The change in volume per atom and distance to the site's neighbours of point defects in crystals that contain oxygen

Below you will find 9 point defects in crystals that contain oxygen. Their change in volume per atom and distance to the site's neighbours were calculated with RPBE, and SIESTA was the program used.

```
crystal    crystal structure                                           defect  change in volume (%)  mean distance to neighbours (Å)
BaSnO3      cubic perovskite                                          12.5% K                  0.03                           3.0800
LiAuO                 I4/mmm                                         8.33% Pb                  5.24                           2.5766
Na6PbO5                 I4mm                                         16.7% Cd                  5.56                           2.2485
Zr3HfO8                 Pmm2                       Sb-doped, cell of 24 atoms                  2.34                           2.1726
Ba2SrPbO              P4/mmm  25% Zr, +3.6% biaxial strain in the (001) plane                 -1.61                           2.0797
Ba2Zr7O16                R-3                       Ta-doped, cell of 25 atoms                 -1.33                           2.0449
SnO2                P4_2/mnm                        V-doped, cell of 24 atoms                 -2.80                           1.9902
Cu2S3O12                 R-3                       Ni-doped, cell of 34 atoms                 -2.48                           1.9673
CrO2                  rutile                                           25% Fe                 -1.25                           1.9154
```

Looking down the column, BaSnO3 with 12.5% K has the largest distance to the site's neighbours in the table (3.0800 Å), while CrO2 with 25% Fe has the smallest (1.9154 Å). Next, compare distance to the site's neighbours and change in volume per atom. In this table, a larger distance to the site's neighbours usually goes along with a larger change in volume per atom. Looking closely, BaSnO3 with 12.5% K and Na6PbO5 with 16.7% Cd do not fit the pattern. The distance to the site's neighbours is 3.0800 Å for BaSnO3 with 12.5% K and 2.2485 Å for Na6PbO5 with 16.7% Cd, while the change in volume per atom is 0.03 % for BaSnO3 with 12.5% K and 5.56 % for Na6PbO5 with 16.7% Cd, so the change in volume per atom of BaSnO3 with 12.5% K is smaller.